**Crystals that contain lithium and their computed band gaps**

For 15 crystals that contain lithium, we calculated band gaps with HSE06@PBE as implemented in GPAW, and the results are collected below. The crystal structures had been relaxed beforehand, using PBEsol. The mean atomic mass in the table is not a calculated result: it follows directly from the chemical formula.

```
crystal     structure  mean atomic mass (u)  band gap (eV)
LiTaTe2      P6_3/mmc                 110.8           0.85
LiInPI            R3m                  69.9           1.27
LiAuRe2O8         I-4                  58.7           2.46
LiTaO3         P4/mbm                  47.2           4.22
Na2Li2TeO         R3m                  33.9           1.73
Li2NbSbO6         R-3                  32.5           4.74
KLiSb2F12        R-3m                  32.3           7.49
Li2MoGeO6         R-3                  27.8           4.02
CaLiP           P-62m                  26.0           2.35
Li3As          P6/mmm                  23.9           1.47
K3Li5S4         P-43m                  23.4           3.75
KLiO2        P6_3/mmc                  19.5           4.53
Li2SiO3        Cmc2_1                  15.0           7.09
LiBe2BO3F2        R32                  13.5           8.08
NaLiB2H8         Amm2                   5.0           7.78
```

As a rule, crystals with a higher mean atomic mass here have a smaller band gap, though not every pair follows it. The tendency does not hold for LiTaO3 compared with Li3As. Although the mean atomic mass of LiTaO3 is higher, at 47.2 u against 23.9 u, its band gap of 4.22 eV is larger than the 1.47 eV of Li3As. Looking at the band gap, LiBe2BO3F2 sits at the top with 8.08 eV, while LiTaTe2 is at the bottom with 0.85 eV.